# Mean nearest-neighbour distance and density of crystals of space group Pmmm that contain selenium

For 12 crystals of space group Pmmm that contain selenium, mean nearest-neighbour distance and density as calculated with PBEsol using VASP 6.6.1. Mean atomic mass: from the formula, not from the calculations.

<table>
<tr><th>crystal</th><th>mean nearest-neighbour distance (Å)</th><th>density (g/cm³)</th><th>mean atomic mass (u)</th></tr>
<tr><td>Ge4TeSeS2</td><td>2.750</td><td>5.424</td><td>70</td></tr>
<tr><td>Si2GeSnSe8</td><td>2.491</td><td>5.256</td><td>73</td></tr>
<tr><td>Ge4TeSe2S</td><td>2.749</td><td>5.747</td><td>76</td></tr>
<tr><td>Mg2Cd2Te3Se</td><td>2.874</td><td>6.024</td><td>92</td></tr>
<tr><td>Sn4TeSeS2</td><td>2.943</td><td>5.878</td><td>93</td></tr>
<tr><td>Sn4TeSe2S</td><td>2.936</td><td>6.153</td><td>99</td></tr>
<tr><td>CdSn3Te3Se</td><td>3.019</td><td>6.688</td><td>116</td></tr>
<tr><td>HfSn3Se8</td><td>2.770</td><td>6.398</td><td>97</td></tr>
<tr><td>Pb8Se5S3</td><td>2.998</td><td>8.125</td><td>134</td></tr>
<tr><td>SnPb2Se3</td><td>3.159</td><td>8.587</td><td>128</td></tr>
<tr><td>Pb6Te3SeS2</td><td>3.048</td><td>8.139</td><td>147</td></tr>
<tr><td>Pb4TeSeS2</td><td>3.019</td><td>8.022</td><td>137</td></tr>
</table>

- Mean nearest-neighbour distance and density tend to rise together in this table.
- Against the trend, Sn4TeSeS2 has a larger mean nearest-neighbour distance than HfSn3Se8, 2.943 Å against 2.770 Å, while its density of 5.878 g/cm³ is lower than the 6.398 g/cm³ of HfSn3Se8.
- The mean nearest-neighbour distance of CdSn3Te3Se (3.019 Å) is close to that of Pb8Se5S3 (2.998 Å), while their density differs clearly, 6.688 g/cm³ against 8.125 g/cm³.